## Table of minimum direct gap, ionisation energy and surface energy: films with (100) faces

Below are calculated values of the minimum direct gap, ionisation energy and surface energy for 13 films with (100) faces. The method throughout was PBEsol, run in VASP 6.6.1.

```
crystal           crystal structure    film  minimum direct gap (eV)  ionisation energy (eV)  surface energy (J/m²)
Mg3Br4F2(100)                I4/mmm   7.7 Å                     3.91                    7.37                   0.12
HfO2(100)                  I4_1/amd   4.0 Å                     4.49                    7.16                   1.00
AlInO3(100)                    C2/m  12.6 Å                     2.62                    6.70                   0.49
CsSrBr3(100)                   Pnma  12.6 Å                     4.10                    6.65                   0.22
NaN3(100)                      C2/m  11.8 Å                     4.20                    5.57                   0.16
Al2GaAs3(100)                  Imm2   4.0 Å                     1.87                    5.52                   0.64
BiSbSe3(100)                   Pnma  11.6 Å                     0.98                    5.23                   0.13
Al5AsP4(100)                    I-4   4.4 Å                     0.43                    5.18                   1.24
In3SbAs2(100)                 I-4m2   8.9 Å                     0.66                    4.70                   0.47
Ga2In3P5(100)                    C2  18.0 Å                     1.12                    4.68                   1.10
Sn2Pb3Te4Se(100)               I4mm   8.9 Å                     0.47                    4.54                   0.31
KAg2SbTe4(100)                I-42m   7.3 Å                     0.38                    4.19                   0.16
ZrSe2(100)                   Pca2_1   6.7 Å                     0.81                    4.14                   0.85
```

For minimum direct gap, the extremes are HfO2(100) at 4.49 eV and KAg2SbTe4(100) at 0.38 eV, the former being the largest and the latter the smallest in the set. Where the ionisation energy is higher, the minimum direct gap is mostly larger as well, though not in every case.

Compare Al5AsP4(100) and ZrSe2(100). Although Al5AsP4(100) has the higher ionisation energy (5.18 eV, with 4.14 eV for ZrSe2(100)), its minimum direct gap is smaller, at 0.43 eV against 0.81 eV. NaN3(100) and Al2GaAs3(100) have almost the same ionisation energy (5.57 eV and 5.52 eV), yet their values of minimum direct gap differ clearly: 4.20 eV against 1.87 eV. Averaged over the 3 crystals that contain antimony, the minimum direct gap is 0.67 eV. For the remainder the average is 2.40 eV.